Using UPET with PET-OMat-S, we computed the mean nearest-neighbour distance and surface energy of 19 films with (110) faces. The table gives the values.

```
crystal       crystal structure    film  mean nearest-neighbour distance (Å)  surface energy (J/m²)
Mg2ZnAg(110)            Heusler  11.7 Å                                 2.85                   0.70
TiNbRu2(110)             P4/mmm   8.7 Å                                 2.64                   2.26
NbAs(110)                I4_1md   4.9 Å                                 2.64                   1.49
GaInPt(110)        half-Heusler   8.8 Å                                 2.63                   0.68
IrMo(110)                  Pmma   7.1 Å                                 2.62                   2.93
LiNi2Sn(110)            Heusler  10.6 Å                                 2.52                   1.04
La2Ni3(110)                Cmce   6.6 Å                                 2.51                   0.97
GaAs(110)           zinc blende  22.0 Å                                 2.48                   0.54
TiNiGe2(110)             Pmn2_1   9.8 Å                                 2.44                   0.68
CoCu3(110)                 Pmmm   4.1 Å                                 2.43                   1.54
Al5Co2(110)                C2/m  10.4 Å                                 2.43                   1.65
Co(110)                     fcc  13.7 Å                                 2.43                   2.50
PdPtSi2(110)             Pmc2_1   9.2 Å                                 2.42                   1.01
VFe(110)              CsCl type  10.2 Å                                 2.42                   2.39
FeCo(110)             CsCl type   4.0 Å                                 2.38                   2.28
V5S4(110)                  I4/m   6.3 Å                                 2.36                   0.76
CoSi(110)             CsCl type  11.7 Å                                 2.36                   0.82
Al2AsP(110)              Pmn2_1   6.8 Å                                 2.35                   0.68
FeNi3B2(110)               Fmm2   5.4 Å                                 2.02                   2.36
```

The surface energy did not follow the mean nearest-neighbour distance in any clear way here. The mean surface energy was 2.34 J/m² among the 3 crystals that contain iron and 1.27 J/m² among the rest. Of the crystals in the table, IrMo(110) had the highest surface energy (2.93 J/m²) and GaAs(110) the lowest surface energy (0.54 J/m²). The mean nearest-neighbour distance hardly separated FeCo(110) (2.38 Å) from Al2AsP(110) (2.35 Å). The surface energy did: 2.28 J/m² for FeCo(110), 0.68 J/m² for Al2AsP(110).